For 16 crystals that contain indium, we calculated the transverse speed of sound and elastic constant C44 with PBEsol, using GPAW. The results are collected in the table below.

| crystal | structure | transverse speed of sound (km/s) | C44 (GPa) |
|---|---|---|---|
| InIr3 | Cu3Au type | 2.3 | 141 |
| ScInN2 | P4/mmm | 4.3 | 129 |
| ScAlIn2O6 | R3 | 3.8 | 85 |
| Sc3InB | Pm-3m | 3.7 | 53 |
| LuGaIn2 | P4/mmm | 1.9 | 36 |
| ZnIn2S4 | P-42m | 2.3 | 33 |
| GaIn2Sb3 | I-4m2 | 2.0 | 30 |
| ScIn3 | Cu3Au type | 1.9 | 27 |
| AlInBi2 | P-4m2 | 1.6 | 23 |
| In2Te5 | I4/m | 1.6 | 12 |
| K2GaInSe4 | I-42m | 1.8 | 11 |
| LiInS2 | P3m1 | 2.0 | 10 |
| CsInSe2 | I4/mcm | 1.5 | 9 |
| KGa2In | Heusler | 1.4 | 9 |
| In2SnF6 | Fm-3m | 1.1 | 6 |
| KGaIn2 | F-43m | 0.7 | 1 |

InIr3 has the highest elastic constant C44 in the table, at 141 GPa, and KGaIn2 has the lowest elastic constant C44, at 1 GPa. As a rule, though not a strict one, the elastic constant C44 increases along with the transverse speed of sound.

LiInS2 and AlInBi2 run against this pattern. LiInS2 has the higher transverse speed of sound (2.0 km/s vs. 1.6 km/s), and still its elastic constant C44, 10 GPa, is lower than the 23 GPa found for AlInBi2. Averaged over the 4 crystals that contain scandium, the elastic constant C44 is 74 GPa. For the remaining crystals it is 27 GPa.